This record gives calculated ionisation energy, mean nearest-neighbour distance and surface energy for 10 films with (100) faces. The calculations were run in GPAW with PBE.

| crystal | crystal structure | film | ionisation energy (eV) | mean nearest-neighbour distance (Å) | surface energy (J/m²) |
|---|---|---|---|---|---|
| ZnCd2S3(100) | I-4m2 | 8.1 Å | 6.0 | 2.4127 | 0.36 |
| GaAlAs2(100) | P-4m2 | 10.2 Å | 5.1 | 2.4733 | 0.64 |
| Si2PbC3(100) | Imm2 | 9.8 Å | 5.0 | 1.9185 | 1.97 |
| ScSnSe2I(100) | I-4m2 | 9.0 Å | 5.7 | 2.6665 | 0.15 |
| In2SeS2(100) | C2 | 9.9 Å | 5.9 | 2.5449 | 0.25 |
| SiO2(100) | rutile | 6.4 Å | 8.7 | 1.7465 | 0.95 |
| GaB2As3(100) | Imm2 | 7.2 Å | 5.0 | 2.1282 | 0.78 |
| Al2AsP(100) | P-4m2 | 13.9 Å | 5.4 | 2.4061 | 0.80 |
| CaPbB4C4(100) | I422 | 5.4 Å | 4.6 | 1.6824 | 1.91 |
| In5As2P3(100) | Imm2 | 6.4 Å | 5.1 | 2.5795 | 0.57 |

- The upper end of the mean nearest-neighbour distance range was 2.6665 Å, for ScSnSe2I(100). The lower end was 1.6824 Å, for CaPbB4C4(100).
- In most cases, the crystals with the larger mean nearest-neighbour distance showed the lower surface energy.
- Against the tendency, GaAlAs2(100) shows a larger mean nearest-neighbour distance than ZnCd2S3(100) (2.4733 Å vs. 2.4127 Å), while its surface energy is higher (0.64 J/m² vs. 0.36 J/m²).